The data set covers 12 crystals that contain hafnium. For each of them the formation energy, band gap and volume per atom were calculated in SIESTA with BLYP, and the results are listed in the table.

<table>
<tr><th>crystal</th><th>structure</th><th>formation energy (eV/atom)</th><th>band gap (eV)</th><th>volume per atom (Å³)</th></tr>
<tr><td>HfV2H4</td><td>I4_1/a</td><td>-0.312</td><td>0.00</td><td>8.53</td></tr>
<tr><td>HfMo3N4</td><td>P2/m</td><td>-0.795</td><td>0.00</td><td>11.03</td></tr>
<tr><td>Hf4SeS7</td><td>R3m</td><td>-1.748</td><td>0.63</td><td>24.94</td></tr>
<tr><td>Zr4HfNbN6</td><td>Cm</td><td>-1.782</td><td>0.00</td><td>12.32</td></tr>
<tr><td>HfGeO4</td><td>P-4m2</td><td>-2.359</td><td>0.53</td><td>11.48</td></tr>
<tr><td>ZrHfPb2O6</td><td>P4mm</td><td>-2.764</td><td>2.33</td><td>15.33</td></tr>
<tr><td>Hf2AlCuO6</td><td>R3</td><td>-2.908</td><td>1.93</td><td>11.64</td></tr>
<tr><td>SrHfSi3O9</td><td>P-6c2</td><td>-3.125</td><td>4.75</td><td>14.26</td></tr>
<tr><td>Hf3SiO8</td><td>Cmmm</td><td>-3.298</td><td>2.61</td><td>11.86</td></tr>
<tr><td>HfTiO4</td><td>P-4m2</td><td>-3.361</td><td>2.33</td><td>11.21</td></tr>
<tr><td>ZrHfO4</td><td>Cmmm</td><td>-3.665</td><td>3.38</td><td>13.28</td></tr>
<tr><td>ZrHf3O8</td><td>Amm2</td><td>-3.734</td><td>4.22</td><td>11.84</td></tr>
</table>

Of all entries, HfV2H4 has the highest formation energy, at -0.312 eV/atom, while ZrHf3O8 has the lowest formation energy, at -3.734 eV/atom. Looking at the formation energy and the band gap side by side, one tends to fall as the other rises: a higher formation energy mostly comes with a smaller band gap. An example that runs the other way is SrHfSi3O9, whose formation energy of -3.125 eV/atom is higher than the -3.361 eV/atom of HfTiO4, while its band gap, 4.75 eV, is larger than the 2.33 eV found for HfTiO4. The 8 crystals that contain oxygen have a mean formation energy of -3.152 eV/atom, compared with -1.159 eV/atom for the rest. With BLYP, calculated band gaps tend to come out smaller than the measured values. The calculations say nothing about whether each of these crystals can be made, and a number of them exist only on paper.